A table of outward shift of the neighbours, defect formation energy, maximum shift of a host atom and maximum gap near the Fermi level for point defects in crystals that contain silicon

Here we summarize r2SCAN calculations in the unnamed plane-wave code of the outward shift of the neighbours, defect formation energy, maximum shift of a host atom and maximum gap near the Fermi level for 16 point defects in crystals that contain silicon.

| crystal | crystal structure | defect | mean outward shift of neighbours (Å) | defect formation energy (eV) | max. shift of a host atom (Å) | max. gap near the Fermi level (eV) |
|---|---|---|---|---|---|---|
| TiSiC2 | Cm | Ti vacancy (site 5 of 5), cell of 39 atoms | 0.376 | 5.687 | 1.30 | 0.62 |
| SiS | – | S-on-Si antisite, sheet, cell of 48 atoms | 0.295 | 3.707 | 0.61 | 0.52 |
| Si2GeSnO8 | Cmmm | Si vacancy, cell of 23 atoms | 0.161 | 14.397 | 0.29 | 3.21 |
| MgCdSiSnO6 | R3 | Mg vacancy, cell of 69 atoms | 0.119 | 8.875 | 0.20 | 3.03 |
| SnSiO4 | Cmmm | O vacancy (3-fold site), −1% biaxial strain in the (001) plane, cell of 23 atoms | 0.118 | 4.278 | 0.24 | 2.98 |
| SiGe2SnO8 | C2/m | Sn-on-Ge antisite, cell of 36 atoms | 0.115 | 0.329 | 0.14 | 2.95 |
| CdSiSnO5 | C2/c | Cd vacancy, cell of 47 atoms | 0.058 | 6.135 | 0.22 | 2.39 |
| Si3Ge3N8 | Imm2 | N vacancy (site 1 of 4), cell of 27 atoms | 0.009 | 4.449 | 0.15 | 1.01 |
| Si3SnO8 | C2/m | O vacancy (next to 2 Si and 1 Sn), cell of 47 atoms | -0.060 | 5.059 | 0.43 | 3.90 |
| Ge2SiN4 | Cc | N vacancy (site 2 of 4), cell of 27 atoms | -0.071 | 3.567 | 0.25 | 0.80 |
| SiC4 | R-3m | Si vacancy, cell of 69 atoms | -0.083 | 6.106 | 0.20 | 1.16 |
| Sr3TaAl3Si2O14 | P321 | O vacancy (next to 1 Al and 1 Ta), cell of 45 atoms | -0.087 | 6.630 | 0.21 | 2.50 |
| SiGeO4 | C2 | Si vacancy, cell of 35 atoms | -0.143 | 15.261 | 0.86 | 1.93 |
| SiGeSnN4 | Pm | Ge-on-Sn antisite (site 1 of 2), cell of 28 atoms | -0.168 | -1.575 | 0.27 | 2.20 |
| YScSiO5 | C2 | O vacancy (site 9 of 10), cell of 31 atoms | -0.197 | 6.162 | 0.20 | 2.97 |
| Si4GeSnC4 | I-4 | Si-on-Sn antisite, cell of 40 atoms | -0.219 | -0.968 | 0.22 | 1.28 |

The maximum shift of a host atom is largest for the Ti vacancy in TiSiC2, with 1.30 Å, and smallest for the Sn-on-Ge antisite in SiGe2SnO8, with 0.14 Å. In this table there is no clear relation between the maximum shift of a host atom and the outward shift of the neighbours. All defects here are neutral. Their energies refer to atoms exchanged with the pure elements.